Using VASP, the surface energy, band gap, ionisation energy and electron affinity of the 9 films with (100) faces collected in this table were computed with PBEsol.

| crystal | crystal structure | film | surface energy (J/m²) | band gap (eV) | ionisation energy (eV) | electron affinity (eV) |
|---|---|---|---|---|---|---|
| CsCSN(100) | Pnma | 4.0 Å | 0.1 | 4.36 | 5.9 | 1.515 |
| HfTiO4(100) | Pmn2_1 | 3.9 Å | 0.5 | 4.29 | 7.6 | 3.340 |
| Sr2MgWO6(100) | I4/m | 11.1 Å | 1.4 | 1.88 | 5.5 | 3.589 |
| LiAlBr4(100) | Cmmm | 8.4 Å | 0.4 | 1.48 | 6.2 | 4.703 |
| Al3AsP2(100) | Imm2 | 7.8 Å | 0.9 | 1.21 | 5.6 | 4.436 |
| YSc2InN4(100) | I4/mmm | 4.6 Å | 1.0 | 1.19 | 3.5 | 2.344 |
| CdHg4S5(100) | Imm2 | 6.2 Å | 0.3 | 1.01 | 5.6 | 4.570 |
| Cd2TeSe(100) | P4/nmm | 8.3 Å | 0.2 | 0.86 | 4.7 | 3.885 |
| CsCuO(100) | Cmcm | 11.8 Å | 0.2 | 0.85 | 2.3 | 1.426 |

Moving to entries with a higher ionisation energy, one usually finds that the band gap is larger as well. One deviation concerns Al3AsP2(100) and Sr2MgWO6(100), where the ionisation energy is higher for Al3AsP2(100) (5.6 eV, compared with 5.5 eV for Sr2MgWO6(100)) but the band gap of Al3AsP2(100) (1.21 eV) is smaller than that of Sr2MgWO6(100) (1.88 eV). The lowest ionisation energy is found for CsCuO(100) (2.3 eV), the highest ionisation energy for HfTiO4(100) (7.6 eV).